**Table of effective hole mass and lattice parameter a: crystals of space group P3m1 that contain nitrogen**

Listed here are the effective hole mass and lattice parameter a of 8 crystals of space group P3m1 that contain nitrogen, as obtained from r2SCAN+rVV10 calculations run in VASP 6.6.1.

| crystal | hole mass (mₑ) | a (Å) |
|---|---|---|
| ScGa2BN4 | 0.7 | 3.035 |
| ScAlGaN3 | 0.7 | 3.022 |
| Al2GaP2N | 0.3 | 3.598 |
| YScAlN3 | 0.4 | 3.188 |
| AlGa2BN4 | 0.8 | 2.944 |
| Ga2InBN4 | 0.7 | 3.082 |
| YGa2BN4 | 1.5 | 3.123 |
| Al3B5P2N6 | 0.1 | 2.951 |

In this table, the lattice parameter a and the effective hole mass show no clear relation. With a lattice parameter a of 2.944 Å for AlGa2BN4 and 2.951 Å for Al3B5P2N6, the two are almost equal in lattice parameter a. Their effective hole mass, however, differs clearly: 0.8 mₑ against 0.1 mₑ. The 5 crystals that contain boron have a mean lattice parameter a of 3.027 Å. For the others, the mean is 3.269 Å. Of the crystals in the table, Al2GaP2N has the largest lattice parameter a (3.598 Å) and AlGa2BN4 the smallest (2.944 Å).